Below are the mean nearest-neighbour distance and work function of 12 films with (11-20) faces that contain ruthenium. None of these numbers are measured. They come from PBEsol calculations done in Quantum ESPRESSO 7.5.

| crystal | crystal structure | film | mean nearest-neighbour distance (Å) | work function (eV) |
|---|---|---|---|---|
| ZrHfRu2Sb2(11-20) | R3m | 4.4 Å | 2.4830 | 3.97 |
| ZrRuN2(11-20) | R-3m | 6.6 Å | 2.0976 | 4.05 |
| LaRu3SiSb(11-20) | P-6m2 | 11.5 Å | 2.5832 | 4.05 |
| RuMo(11-20) | WC type | 6.8 Å | 2.5804 | 4.24 |
| RhRu(11-20) | R-3m | 8.0 Å | 2.5432 | 4.48 |
| AgRu(11-20) | R-3m | 6.8 Å | 2.5806 | 4.52 |
| NiCuRu2(11-20) | R-3m | 3.9 Å | 2.4187 | 4.53 |
| Al4NiRu(11-20) | R-3m | 8.1 Å | 2.4164 | 4.53 |
| NiRu2(11-20) | P-3m1 | 6.6 Å | 2.4750 | 4.58 |
| Co2Cu3Ru(11-20) | – | 7 Å, Ru at the surface | 2.4109 | 4.60 |
| IrRu(11-20) | R-3m | 5.4 Å | 2.5341 | 4.89 |
| PtRu(11-20) | WC type | 9.6 Å | 2.5899 | 5.01 |

Of all the entries, PtRu(11-20) comes out with the largest work function (5.01 eV) and ZrHfRu2Sb2(11-20) with the smallest (3.97 eV). For these crystals, knowing the work function does not help much in guessing the mean nearest-neighbour distance.